Listed here are 11 crystals of the CsCl type together with their lattice parameter a and density, each obtained from a PET-MAD-S 1.6 calculation in UPET 0.3.1.

| crystal | a (Å) | density (g/cm³) |
|---|---|---|
| HfOs | 3.2453 | 17.91 |
| TiOs | 3.0891 | 13.41 |
| CdPd | 3.2267 | 10.82 |
| RhGe | 3.0431 | 10.34 |
| NbRu | 3.1675 | 10.14 |
| GaCo | 2.8385 | 9.34 |
| YCd | 3.7376 | 6.40 |
| InCl | 3.8133 | 4.50 |
| YAl | 3.6054 | 4.11 |
| CsCl | 4.1391 | 3.94 |
| RbBr | 4.1390 | 3.87 |

Of all entries, GaCo has the smallest lattice parameter a at 2.8385 Å, and CsCl the largest at 4.1391 Å. Crystals with a larger lattice parameter a mostly have a lower density. HfOs goes against this trend. Its lattice parameter a is larger than that of GaCo, 3.2453 Å against 2.8385 Å. Yet its density is higher, 17.91 g/cm³ against 9.34 g/cm³. With lattice parameters a of 3.2453 Å and 3.2267 Å, HfOs and CdPd are almost alike in this respect, yet their densities of 17.91 g/cm³ and 10.82 g/cm³ are clearly apart.